Computed band gap and effective hole mass for a set of crystals of space group Cm

The following table gives 7 crystals of space group Cm together with their band gap and effective hole mass, as obtained from r2SCAN+D4 calculations run in the unnamed code. The structures themselves come from an earlier relaxation with r2SCAN, not from the method used for the properties. The column with the mean atomic mass follows from the formula alone, not from the calculations.

```
crystal        mean atomic mass (u)  band gap (eV)  hole mass (mₑ)
CuAg2SeC3S2N3                 41.70          2.254            0.72
CuAg2Se2C3SN3                 45.61          2.158            0.67
CuAg2Se3C3N3                  49.52          2.027            0.60
MgZn4HgSe2S4                  64.38          1.535            0.49
Al5As4P                       46.56          1.796            0.29
Al4GaAs5                      55.23          1.801            0.24
Ga5As4P                       67.93          1.209            0.14
```

If you sort the table by effective hole mass, you will find that a larger effective hole mass generally means a larger band gap. Look at MgZn4HgSe2S4 and Al4GaAs5 to see that the rule is not strict: MgZn4HgSe2S4 has a larger effective hole mass (0.49 mₑ against 0.24 mₑ), but a smaller band gap (1.535 eV against 1.801 eV). These results do not show that every crystal listed can be made. Some of them have so far existed only on paper.